# Calculated values of mean nearest-neighbour distance and formation energy for crystals of space group Pmmm

The table lists the mean nearest-neighbour distance and formation energy of 12 crystals of space group Pmmm, calculated with PBE in VASP. The mean atomic masses were derived from the formulas alone.

```
crystal,mean atomic mass (u),mean nearest-neighbour distance (Å),formation energy (eV/atom)
TiVO4,27,1.9399,-2.680
BaSrTiNbO6,46,2.1872,-3.003
HfTi2WO8,49,2.0010,-2.777
Al3In,49,2.8817,0.123
SrCuSO,50,2.3465,-1.188
ZrTi3Si2Ge2,55,2.6541,-0.479
HfNb2WO8,56,2.0329,-2.485
HfTi2NbSi4,60,2.6084,-0.452
CoNiMo2,77,2.6221,0.008
TaVSiGe,83,2.5495,-0.145
CsPbIF2,101,2.8518,-2.052
Mn2AuPd,103,2.7225,-0.189
```

A higher formation energy tended to go with a larger mean nearest-neighbour distance. TaVSiGe (formation energy -0.145 eV/atom, mean nearest-neighbour distance 2.5495 Å) and CsPbIF2 (formation energy -2.052 eV/atom, mean nearest-neighbour distance 2.8518 Å) did not fit: the crystal with the higher formation energy had the smaller mean nearest-neighbour distance. Across the table, the mean nearest-neighbour distance ranged from 1.9399 Å for TiVO4 to 2.8817 Å for Al3In.